Computed volume per atom, lattice parameter c and effective hole mass of crystals of space group P-31m

The following data cover 10 crystals of space group P-31m. For each, the table gives the volume per atom, lattice parameter c and effective hole mass, calculated with r2SCAN+D3(BJ) in VASP.

```
crystal   volume per atom (Å³)  c (Å)  hole mass (mₑ)
HfPt2S6                   20.7   5.89             0.7
ZrPt2S6                   20.9   5.94             0.7
Zr2PtS6                   21.8   5.96             1.1
Zr2HfS6                   22.5   5.85             0.8
GeSn2Se6                  25.3   6.22             0.4
ScSiTe3                   30.5   7.16             0.3
InSiTe3                   31.3   7.22             0.4
AlSnTe3                   32.2   7.33             0.5
SiBiTe3                   33.7   7.31             0.7
GeBiTe3                   34.1   7.27             0.4
```

Among these crystals the volume per atom is largest for GeBiTe3 and smallest for HfPt2S6, with values of 34.1 Å³ and 20.7 Å³. Broadly, the volume per atom follows the lattice parameter c: a larger lattice parameter c mostly goes with a larger volume per atom. ZrPt2S6 and Zr2HfS6 show an exception. The lattice parameter c is larger for ZrPt2S6 (5.94 Å, against 5.85 Å for Zr2HfS6), yet the volume per atom of ZrPt2S6 is smaller: 20.9 Å³ against 22.5 Å³. Of the crystals listed, 5 contain tellurium. Their mean volume per atom is 32.4 Å³, while that of the others is 22.2 Å³.